Calculation setup: PBE, code unnamed. The table gives formation energy, maximum atomic spin moment and density for 9 crystals that contain iron. The mean atomic mass is not a calculated result. It follows directly from the formula.

| crystal | formation energy (eV/atom) | mean atomic mass (u) | max. spin moment of an atom (μB) | density (g/cm³) |
|---|---|---|---|---|
| FeNiPdPt (Pmmm) | -0.1439 | 104.01 | 3.22 | 12.6 |
| MnFe2Ni7Pt2 (Pmm2) | -0.1581 | 80.64 | 3.48 | 11.0 |
| Fe3Co2Pt (P2/m) | -0.0687 | 80.08 | 2.87 | 10.7 |
| FeMoAs2 (Pmn2_1) | -0.1747 | 75.41 | 1.93 | 8.1 |
| Fe3CoNiPd (Amm2) | 0.0016 | 65.26 | 2.85 | 8.9 |
| Fe2CoNi (Cm) | 0.0108 | 57.33 | 2.61 | 8.4 |
| Ba4FeNiO8 (Pc) | -2.0221 | 56.56 | 2.45 | 5.5 |
| CaNbFePbO6 (F-43m) | -2.0377 | 49.20 | 3.78 | 6.4 |
| CdFe3O4 (Fmmm) | -0.8782 | 42.99 | 3.00 | 5.7 |

In most cases, the crystal with the higher density also has the higher mean atomic mass. Compare Fe3CoNiPd with FeMoAs2: density 8.9 g/cm³ against 8.1 g/cm³, so Fe3CoNiPd has the higher density. Its mean atomic mass, 65.26 u, is still lower than the 75.41 u of FeMoAs2. Volume per atom: 15.42 Å³ for FeMoAs2, 12.21 Å³ for Fe3CoNiPd. With density equal to mean atomic mass over volume per atom, this difference is what makes FeMoAs2 less dense, even though its atoms are heavier. The 3 crystals that contain platinum have a mean density of 11.4 g/cm³, the rest a mean of 7.2 g/cm³. The highest density in the table belongs to FeNiPdPt (12.6 g/cm³), the lowest to Ba4FeNiO8 (5.5 g/cm³).